Table of density and volume per atom for crystals that contain nitrogen

For 6 crystals that contain nitrogen, the density and volume per atom were calculated with PBE in VASP. The results follow. Mean atomic mass is determined by the formula and was not calculated.

```
crystal,structure,density (g/cm³),mean atomic mass (u),volume per atom (Å³)
La3N2,Cmmm,5.7,88.9,26.0
MgSn4N,P4/mmm,5.9,85.5,24.2
Sc3B2N,P6/mmm,2.7,28.4,17.3
Ga2PN,Cmmm,5.5,46.1,14.0
Al3InN4,I-42m,4.4,31.5,11.8
ScAl3N4,P3m1,3.4,22.7,11.1
```

MgSn4N shows the highest density of the set, 5.9 g/cm³, and Sc3B2N the lowest, 2.7 g/cm³. Crystals with a higher mean atomic mass tend to have a higher density as well. An exception is La3N2. With a higher mean atomic mass than MgSn4N (88.9 u and 85.5 u), it has the lower density (5.7 g/cm³ and 5.9 g/cm³). La3N2 is less dense than MgSn4N even though its atoms are heavier. The reason is the volume per atom: 26.0 Å³ for La3N2 against 24.2 Å³ for MgSn4N. Density equals the mean atomic mass divided by this volume.